## Computed change in volume per atom, density of states near the Fermi level and distance to the site's neighbours of hafnium-doped crystals

The table below covers 16 hafnium-doped crystals. Its columns give the change in volume per atom, density of states near the Fermi level and distance to the site's neighbours. None of these values was measured. They come from r2SCAN calculations in VASP.

| crystal | crystal structure | defect | change in volume (%) | DOS within 0.4 eV of the Fermi level (states/eV per atom) | mean distance to neighbours (Å) |
|---|---|---|---|---|---|
| Ti3NbAl2C2 | P3m1 | Hf-doped, cell of 32 atoms | 0.9 | 0.373 | 2.243 |
| TiH | rock salt | Hf-doped, cell of 32 atoms | 1.7 | 0.747 | 2.154 |
| Ti2CS | P6_3/mmc | Hf-doped, cell of 32 atoms | 1.3 | 0.303 | 2.231 |
| YIr2 | cubic Laves | Hf-doped, cell of 24 atoms | −0.9 | 0.712 | 3.117 |
| TiC | rock salt | Hf-doped, cell of 32 atoms | 1.5 | 0.134 | 2.223 |
| ZrReSi | P-62m | Hf-doped, cell of 27 atoms | −0.3 | 0.244 | 2.861 |
| YOs2 | P6_3/mmc | Hf-doped, cell of 36 atoms | −0.6 | 0.865 | 3.121 |
| VB2 | P6/mmm | Hf-doped, cell of 24 atoms | 3.8 | 0.380 | 2.367 |
| ScOs2 | P6_3/mmc | Hf-doped, cell of 36 atoms | 0.0 | 0.850 | 3.075 |
| Al5CuWMo | P4/mmm | Hf-doped, cell of 32 atoms | 1.7 | 0.252 | 2.754 |
| ZrAlNi | P-62m | Hf-doped, cell of 27 atoms | −0.3 | 0.493 | 2.849 |
| Nb4Al3 | P6/mmm | Hf-doped, cell of 28 atoms | 0.7 | 0.732 | 3.079 |
| Ta2NbN3 | P-6 | Hf-doped, cell of 36 atoms | 0.4 | 0.090 | 2.080 |
| ZrTaSi2 | R-3m | Hf-doped, cell of 28 atoms | −0.2 | 0.477 | 2.663 |
| ThAu | Cmcm | Hf-doped, cell of 24 atoms | −2.1 | 0.932 | 2.919 |
| IrO2 | rutile | Hf-doped, cell of 24 atoms | 2.2 | 0.447 | 2.040 |

Hf-doped YOs2 has the largest distance to the site's neighbours in the table, at 3.121 Å. Hf-doped IrO2 has the smallest distance to the site's neighbours, at 2.040 Å. Crystals with a larger distance to the site's neighbours tend to have a smaller change in volume per atom. The tendency does not always hold. For Hf-doped Al5CuWMo the distance to the site's neighbours is 2.754 Å, for Hf-doped Ta2NbN3 it is 2.080 Å. The change in volume per atom of Hf-doped Al5CuWMo is 1.7 %, which is larger than the 0.4 % of Hf-doped Ta2NbN3.